# A look at Poisson's ratio, Young's modulus and elastic constant C12 in crystals of four elements

For 17 crystals of four elements, the Poisson's ratio, Young's modulus and elastic constant C12 listed here come from calculations with PET-MAD-S 1.6, carried out in UPET 0.3.1. The mean atomic mass does not come from the calculations at all but simply from the composition in the formula.

```
crystal,mean atomic mass (u),Poisson's ratio,Young's modulus (GPa),C12 (GPa)
AuPdSnBi (P3m1),157.8,0.4146,39,69
Re3MoTe4S4 (R3m),107.8,0.2975,85,53
Ta2WCN2 (P3m1),97.6,0.2053,497,156
Zn6CdTe4Se3 (R3m),89.4,0.2931,62,32
NaSr2AsI2 (P-6m2),87.8,0.3355,25,21
ZnCd2Br4F2 (I4/mmm),72.0,0.3622,26,23
MgZn3Sb2S (P4/mmm),70.9,0.3267,55,39
Cs2GeSnCl6 (P4/mmm),67.0,0.2920,33,12
Al2GaSbAs2 (I-4m2),65.9,0.2602,88,24
KYCdN2 (P-4m2),53.7,0.2942,53,57
ZnSiAsP (R3m),49.8,0.2711,99,54
YScInN3 (I4mm),48.5,0.2383,276,72
TiNbAlC (P6_3mc),44.9,0.1973,281,67
ScAlIn2N4 (P3m1),44.7,0.3240,159,109
YSc2InN4 (P4mm),43.7,0.2134,290,68
B3SbAsP (P3m1),43.3,0.1804,258,64
Sc3AlIn2N6 (P3m1),39.6,0.3377,141,113
```

The highest Poisson's ratio in the table belongs to AuPdSnBi, at 0.4146, while B3SbAsP sits at the other end with 0.1804. In most cases, the crystals with the higher Young's modulus turn out to be the ones with the lower Poisson's ratio. The comparison between Sc3AlIn2N6 and Cs2GeSnCl6 breaks the pattern. The Young's modulus is 141 GPa for Sc3AlIn2N6 and 33 GPa for Cs2GeSnCl6, but the Poisson's ratio of Sc3AlIn2N6, 0.3377, is higher than the 0.2920 found for Cs2GeSnCl6.